Using SIESTA at the PBE level, the density and volume per atom were worked out for 15 crystals of space group Amm2 that contain oxygen, as the table shows. The mean atomic mass in the table was not a result of the calculations. It followed directly from the chemical formula. The calculations left open whether all of these crystals could be made. A few existed only as predictions on paper.

```
crystal     mean atomic mass (u)  density (g/cm³)  volume per atom (Å³)
BaHf2PbO6                   79.8             8.96                14.784
BaCu2PbO4                   67.0             6.91                16.084
PbTiO3                      60.6             7.74                12.997
TiSnO3                      42.9             5.44                13.099
Sr2HfTiO6                   49.8             6.16                13.405
MgZn3O4                     35.6             4.57                12.924
BaZr2PbO6                   62.3             6.88                15.044
ScTaPb2O6                   73.6             8.69                14.065
SrTiO3                      36.7             4.95                12.303
KTaO3                       53.6             6.83                13.034
TiWO5                       44.5             5.59                13.238
LiCuO4                      22.4             3.83                 9.725
Zn3CdO4                     46.6             5.48                14.114
BaCaZrNbO6                  45.8             5.35                14.188
BaTi2PbO6                   53.6             6.79                13.115
```

Among these crystals, BaCu2PbO4 had the largest volume per atom, at 16.084 Å³, and LiCuO4 the smallest, at 9.725 Å³. Broadly, the crystals with the larger volumes per atom were also those with the higher mean atomic masses. A counterexample came from BaCaZrNbO6 and PbTiO3: with 14.188 Å³ the volume per atom of BaCaZrNbO6 was larger than the 12.997 Å³ of PbTiO3, but its mean atomic mass of 45.8 u was lower than 60.6 u. The expected order also failed to hold for TiWO5 and KTaO3. It was TiWO5 that had the larger volume per atom, 13.238 Å³ against 13.034 Å³, but the mean atomic mass of TiWO5 was lower, 44.5 u against 53.6 u for KTaO3. Down the group, the volume per atom followed no single direction, as the series BaTi2PbO6 13.115 Å³, BaZr2PbO6 15.044 Å³, BaHf2PbO6 14.784 Å³ shows. Although the volume per atom of ScTaPb2O6 (14.065 Å³) was close to that of BaCaZrNbO6 (14.188 Å³), their mean atomic masses differed markedly, at 73.6 u and 45.8 u.